The effective electron mass and mean nearest-neighbour distance of crystals of space group I-4m2 from calculation

I calculated the effective electron mass and mean nearest-neighbour distance of 9 crystals of space group I-4m2 with r2SCAN, using the unnamed code, and collect the results in the table below.

| crystal | electron mass (mₑ) | mean nearest-neighbour distance (Å) |
|---|---|---|
| LuNbSiGeO8 | 2.576 | 1.76 |
| ZrHfSi2O8 | 2.172 | 1.71 |
| NbAlSiGeO8 | 1.911 | 1.73 |
| Y2CuPSe2 | 1.049 | 2.60 |
| LaNb2InO7 | 0.546 | 2.06 |
| La3Si2N3O4 | 0.506 | 2.10 |
| MgZn4S5 | 0.210 | 2.35 |
| Ga2CuPSe2 | 0.094 | 2.38 |
| AlGa2Sb3 | 0.054 | 2.66 |

Crystals with a larger mean nearest-neighbour distance tend to have a smaller effective electron mass, although the trend is not strict. The trend breaks down for Y2CuPSe2 relative to La3Si2N3O4. Its mean nearest-neighbour distance is larger, at 2.60 Å against 2.10 Å, but its effective electron mass is larger, at 1.049 mₑ against 0.506 mₑ.

I note that such calculations cannot tell whether each of these crystals can actually be made, and some exist only as hypothetical structures.